Computed volume per atom and minimum direct gap of crystals that contain aluminium

The table lists the volume per atom and minimum direct gap of 9 crystals that contain aluminium, calculated with PW91 in VASP. Mean atomic masses in the table follow from the formulas and are not outputs of the calculations.

```
crystal     structure  mean atomic mass (u)  volume per atom (Å³)  minimum direct gap (eV)
AlInAsP          Pmm2                 61.92                24.817                    0.882
Al2GaInN4       P-42m                 36.82                12.132                    1.789
Al2InBN4        P-42m                 29.45                10.446                    1.935
AlGa2InAs4      P-4m2                 72.62                25.040                    0.192
Al2GaSb2As       Imm2                 73.69                27.897                    0.426
Al2O3             R3m                 20.39                 9.285                    4.062
ScAl2InN4       P-42m                 33.72                12.797                    2.507
InAlN2           R-3m                 42.45                10.712                    2.106
Al2AsP             Cm                 39.96                22.125                    1.756
```

Where the volume per atom is larger, the minimum direct gap is usually smaller. ScAl2InN4 has a larger volume per atom than Al2InBN4 (12.797 Å³ against 10.446 Å³), yet its minimum direct gap is larger, at 2.507 eV against 1.935 eV. Of the entries, 4 contain arsenic. Their minimum direct gap averages 0.814 eV, against 2.480 eV for the others.